## Crystals that contain platinum: maximum zone-centre phonon frequency without LO shift, formation energy and bulk modulus

Below are the maximum zone-centre phonon frequency without LO shift, formation energy and bulk modulus of 15 crystals that contain platinum. The values are results of MACE-MPA-0 calculations carried out with MACE 0.3.16.

| crystal | max. phonon at Γ, no LO shift (cm⁻¹) | formation energy (eV/atom) | bulk modulus (GPa) |
|---|---|---|---|
| SrPtTeO6 (P312) | 610.3 | -1.6137 | 93.66 |
| Zr2NiPtSi2 (P2_1/m) | 351.8 | -1.0356 | 168.96 |
| Al5NiPt2Ru2 (P4mm) | 351.7 | -0.8005 | 191.90 |
| Al2CoPt (Heusler) | 305.0 | -0.7582 | 185.06 |
| TiPt3Si3Ge (Pm) | 343.5 | -0.6084 | 142.89 |
| PdPt3Si4 (Amm2) | 365.5 | -0.5845 | 181.08 |
| Mg2AgPt (P4/mmm) | 255.8 | -0.5684 | 78.25 |
| AlPtIrAs (Pmn2_1) | 301.0 | -0.5413 | 159.85 |
| PtRuSiGe (Pmc2_1) | 365.3 | -0.5101 | 162.09 |
| AlCu2Pt (I-4m2) | 260.8 | -0.4897 | 158.49 |
| Ni5PtSi4Ge2 (Pm) | 365.8 | -0.3629 | 163.48 |
| AuPtSn6Bi2 (C2) | 123.4 | -0.1502 | 49.85 |
| CoCuPt2 (P2/m) | 227.1 | -0.0415 | 212.09 |
| Fe7Pt (Cmmm) | 268.8 | -0.0256 | 200.25 |
| Au6PdPt (P4/mmm) | 148.5 | -0.0199 | 149.37 |

With 212.09 GPa, CoCuPt2 has the highest bulk modulus in the table, while AuPtSn6Bi2 has the lowest, 49.85 GPa. No clear relation between the bulk modulus and the maximum zone-centre phonon frequency without LO shift can be seen in this table.